### Minimum direct gap and mean nearest-neighbour distance for single layers that contain nitrogen

The table lists the minimum direct gap and mean nearest-neighbour distance of 7 single layers that contain nitrogen, calculated with r2SCAN+rVV10 in the unnamed code.

```json
[
  {"crystal": "Ti4BrN4Cl3", "minimum direct gap (eV)": 0.89, "mean nearest-neighbour distance (Å)": 2.157},
  {"crystal": "Ti2BrN2Cl", "minimum direct gap (eV)": 0.89, "mean nearest-neighbour distance (Å)": 2.172},
  {"crystal": "PdN2O6", "minimum direct gap (eV)": 1.96, "mean nearest-neighbour distance (Å)": 1.329},
  {"crystal": "HfBrN", "minimum direct gap (eV)": 2.53, "mean nearest-neighbour distance (Å)": 2.326},
  {"crystal": "Hf4BrN4Cl3", "minimum direct gap (eV)": 2.56, "mean nearest-neighbour distance (Å)": 2.289},
  {"crystal": "AlGa2N3", "minimum direct gap (eV)": 3.07, "mean nearest-neighbour distance (Å)": 1.804},
  {"crystal": "BN", "minimum direct gap (eV)": 5.37, "mean nearest-neighbour distance (Å)": 1.443}
]
```

The largest mean nearest-neighbour distance belongs to HfBrN, at 2.326 Å. The smallest mean nearest-neighbour distance belongs to PdN2O6, at 1.329 Å. No clear relation between the mean nearest-neighbour distance and the minimum direct gap is seen in this table.